For 11 point defects in crystals that contain oxygen, the table lists the change in volume per atom and distance to the site's neighbours as computed with PET-OMat-S. I ran all calculations in UPET.

| crystal | crystal structure | defect | change in volume (%) | mean distance to neighbours (Å) |
|---|---|---|---|---|
| Ba3Zr2O7 | I4/mmm | As-doped, cell of 24 atoms | 9.5 | 2.6214 |
| YTaO4 | P2/c | 6.25% Se | 12.9 | 2.4952 |
| SrHfO3 | Pnma | 4.17% P | 3.7 | 2.4383 |
| CeO2 | fluorite | 12.5% N | 1.2 | 2.4003 |
| NiO | rock salt | 25% Cu | 0.0 | 2.1125 |
| Y3TaO7 | Cmcm | Hf-doped, cell of 44 atoms | 0.5 | 2.0711 |
| LiSn2SbO6 | R3 | Nb-doped, cell of 30 atoms | 0.0 | 2.0522 |
| ZnO | P6_3mc | 6.25% Cu | -0.2 | 2.0117 |
| BaCu3O4 | Cmmm | 8.33% Li | -0.7 | 2.0042 |
| MgZn3O4 | Pmc2_1 | 6.25% N | 0.3 | 1.9797 |
| MgSnO3 | R-3 | 25% Al | -3.6 | 1.9644 |

- At the upper end of the change in volume per atom values lies YTaO4 with 6.25% Se with 12.9 %. At the lower end lies MgSnO3 with 25% Al with -3.6 %.
- Crystals with a larger distance to the site's neighbours tend to have a larger change in volume per atom as well.
- An exception is found for ZnO with 6.25% Cu and MgZn3O4 with 6.25% N: the distance to the site's neighbours of ZnO with 6.25% Cu is larger (2.0117 Å against 1.9797 Å), yet its change in volume per atom is smaller (-0.2 % against 0.3 %).